For 17 crystals of space group P2/m we calculated the volume per atom, maximum atomic spin moment, formation energy and density with PBEsol, using the unnamed code, and collected the results in the table below.

| crystal | volume per atom (Å³) | max. spin moment of an atom (μB) | formation energy (eV/atom) | density (g/cm³) |
|---|---|---|---|---|
| CrMoAs4 | 17.5 | 2.03 | −0.064 | 7.1 |
| Fe5CoNi4 | 10.7 | 2.51 | −0.030 | 8.9 |
| TaVSe5 | 23.5 | 0.68 | −0.324 | 6.3 |
| MnFe4Pt5 | 13.6 | 3.41 | −0.197 | 15.3 |
| Ti2NbCo4Ag | 13.0 | 0.63 | −0.198 | 8.5 |
| MnFe2Co2Ni7 | 10.6 | 2.84 | −0.057 | 9.1 |
| Cr3RuAs4 | 15.5 | 2.45 | −0.137 | 7.5 |
| MnFe4Ni5 | 10.7 | 2.52 | −0.026 | 8.9 |
| MgCo3O4 | 8.9 | 2.35 | −1.167 | 6.2 |
| Co3Ni4Cu | 10.5 | 1.70 | 0.041 | 9.4 |
| Fe3Ag4Pd3Pt2 | 14.8 | 3.21 | 0.084 | 12.3 |
| VCuBr2F | 19.1 | 1.94 | −0.931 | 5.1 |
| MnFe4Pd5 | 13.4 | 3.59 | −0.024 | 10.0 |
| Fe3Ni4Pd3Pt2 | 12.7 | 3.10 | −0.095 | 12.1 |
| Co3Ni4Pd | 11.0 | 1.76 | 0.028 | 9.8 |
| Co3Ni5 | 10.4 | 1.71 | −0.003 | 9.4 |
| Y2Fe3Ru3Si4 | 14.7 | 1.39 | −0.652 | 7.2 |

MnFe4Pt5 has the highest density in the table, at 15.3 g/cm³. The lowest density belongs to VCuBr2F, at 5.1 g/cm³. As a rule, the formation energy is higher where the density is higher. This is a tendency, not a strict law. MnFe4Pt5 and MnFe4Ni5 go against this tendency. MnFe4Pt5 has the higher density of the two (15.3 g/cm³ against 8.9 g/cm³), yet its formation energy (−0.197 eV/atom) is lower than that of MnFe4Ni5 (−0.026 eV/atom). If you separate the 3 crystals that contain platinum from the others, their mean density is 13.2 g/cm³, against 8.1 g/cm³ for the remainder.